For 6 crystals of four elements, the formation energy, density of states near the Fermi level and mean nearest-neighbour distance were computed with rVV10 in the unnamed code, and the results appear in the table. Unlike the other columns, the mean atomic mass required no calculation beyond the formula.

```
crystal,structure,formation energy (eV/atom),DOS within 0.2 eV of the Fermi level (states/eV per atom),mean nearest-neighbour distance (Å),mean atomic mass (u)
ZnGe4PbN2,P-6m2,0.34,0.376,2.43,73.9
ZnSi4PbN2,P-6m2,0.22,0.423,2.29,51.6
Al3BSb2N2,Pm,-0.30,0.262,2.01,45.4
BaPbNCl,Pmm2,-0.71,0.285,2.65,98.5
Ti4ZnPbN2,P-6m2,-0.94,0.643,2.32,61.5
BaPbAsCl,Pmm2,-1.15,0.368,3.03,113.7
```

The largest mean nearest-neighbour distance belonged to BaPbAsCl (3.03 Å), the smallest to Al3BSb2N2 (2.01 Å). Every crystal held the same place in the ranking by mean atomic mass as in the ranking by mean nearest-neighbour distance.